## Volume per atom, band gap and density of crystals of space group P-6m2 that contain fluorine

Here you find calculated volume per atom, band gap and density for 10 crystals of space group P-6m2 that contain fluorine. The method is LDA, and the program is VASP 6.6.1. The mean atomic mass does not come from the calculations. You can get it from the formula alone.

<table>
<tr><th>crystal</th><th>volume per atom (Å³)</th><th>band gap (eV)</th><th>mean atomic mass (u)</th><th>density (g/cm³)</th></tr>
<tr><td>NaZnCO3F</td><td>10.729</td><td>2.09</td><td>24</td><td>3.7</td></tr>
<tr><td>KZnCO3F</td><td>11.825</td><td>1.45</td><td>26</td><td>3.7</td></tr>
<tr><td>RbZnCO3F</td><td>12.610</td><td>1.08</td><td>33</td><td>4.3</td></tr>
<tr><td>KCdCO3F</td><td>13.267</td><td>2.00</td><td>33</td><td>4.1</td></tr>
<tr><td>MgCdPF</td><td>19.603</td><td>0.40</td><td>47</td><td>4.0</td></tr>
<tr><td>NbPF</td><td>15.230</td><td>0.00</td><td>48</td><td>5.2</td></tr>
<tr><td>CdCuPF</td><td>16.765</td><td>0.00</td><td>56</td><td>5.6</td></tr>
<tr><td>ZnCdPF</td><td>17.701</td><td>0.00</td><td>57</td><td>5.3</td></tr>
<tr><td>CdHgPF</td><td>20.330</td><td>0.00</td><td>91</td><td>7.4</td></tr>
<tr><td>CdPbPF</td><td>25.201</td><td>0.00</td><td>92</td><td>6.1</td></tr>
</table>

The volume per atom spans from 10.729 Å³ for NaZnCO3F to 25.201 Å³ for CdPbPF. As a rule, a larger volume per atom comes with a higher mean atomic mass. There may be exceptions. Take MgCdPF and CdCuPF. The volume per atom of MgCdPF is larger (19.603 Å³ vs. 16.765 Å³), but its mean atomic mass is lower (47 u vs. 56 u). This goes against the trend. Split the table into two groups. The 4 crystals that contain oxygen have a mean volume per atom of 12.108 Å³. The rest have a mean of 19.138 Å³. Going down a group gives this series: NaZnCO3F 10.729 Å³, KZnCO3F 11.825 Å³, RbZnCO3F 12.610 Å³. The volume per atom grows with every step.